Using VASP with SCAN, maximum atomic spin moment and maximum gap near the Fermi level were computed for 6 point defects in crystals that contain hafnium, and these values make up the table below. Before these calculations, all structures were relaxed with a different method, PBE.

| crystal | crystal structure | defect | max. spin moment of an atom (μB) | max. gap near the Fermi level (eV) |
|---|---|---|---|---|
| HfGeSn2N4 | Cm | V-doped, cell of 32 atoms | 0.872 | 0.84 |
| HfSnO4 | Cmmm | Sn vacancy, +1.6% biaxial strain in the (100) plane, cell of 23 atoms | 0.700 | 2.00 |
| ZrHfO4 | P-4m2 | Hf vacancy, cell of 23 atoms | 0.666 | 2.80 |
| Zr3HfO8 | Pmm2 | P-doped, cell of 24 atoms | 0.309 | 1.22 |
| HfSiO4 | I-4m2 | Al-doped, +1% biaxial strain in the (001) plane, cell of 24 atoms | 0.139 | 5.08 |
| HfTiGe2O8 | I-4m2 | Ga-doped, cell of 24 atoms | 0.116 | 3.14 |

If the rows are compared pairwise, the one with the larger maximum gap near the Fermi level usually has the smaller maximum atomic spin moment. Compare the Sn vacancy in HfSnO4 with P-doped Zr3HfO8. With 2.00 eV against 1.22 eV, the Sn vacancy in HfSnO4 has the larger maximum gap near the Fermi level, and still its maximum atomic spin moment is larger: 0.700 μB against 0.309 μB. Reading down the column, Al-doped HfSiO4 has the largest maximum gap near the Fermi level, 5.08 eV, and V-doped HfGeSn2N4 the smallest, 0.84 eV.